### Calculated ionisation energy and electron affinity for films that contain fluorine

Using SIESTA and LDA, the ionisation energy and electron affinity were calculated for 8 films that contain fluorine, as listed in the table below. Before these calculations, all structures had been relaxed with PBE.

| crystal | crystal structure | film | ionisation energy (eV) | electron affinity (eV) |
|---|---|---|---|---|
| CaIF(11-20) | P6_3/mmc | 5.5 Å | 5.757 | 1.637 |
| Rb2SnF6(10-10) | P-3m1 | 16.1 Å | 7.500 | 2.608 |
| BePdF6(11-20) | R-3 | 12.0 Å | 9.416 | 9.286 |
| YAgF4(11-20) | R-3m | 6.0 Å | 6.935 | 4.444 |
| PdPtF8(100) | C2 | 6.7 Å | 8.903 | 8.874 |
| KCaCO3F(11-20) | P-6m2 | 5.2 Å | 5.711 | 1.527 |
| Y2ClF(11-20) | R3m | 5.5 Å | 2.409 | 2.245 |
| SrMgF4(010) | Cmc2_1 | 14.7 Å | 7.962 | 1.876 |

The electron affinity ranges from 1.527 eV for KCaCO3F(11-20) up to 9.286 eV for BePdF6(11-20). A larger electron affinity tends to come with a higher ionisation energy in this table. YAgF4(11-20) and SrMgF4(010) go against this: YAgF4(11-20) has an electron affinity of 4.444 eV and SrMgF4(010) one of 1.876 eV, but the ionisation energy is 6.935 eV for YAgF4(11-20) and 7.962 eV for SrMgF4(010), so that of YAgF4(11-20) is lower.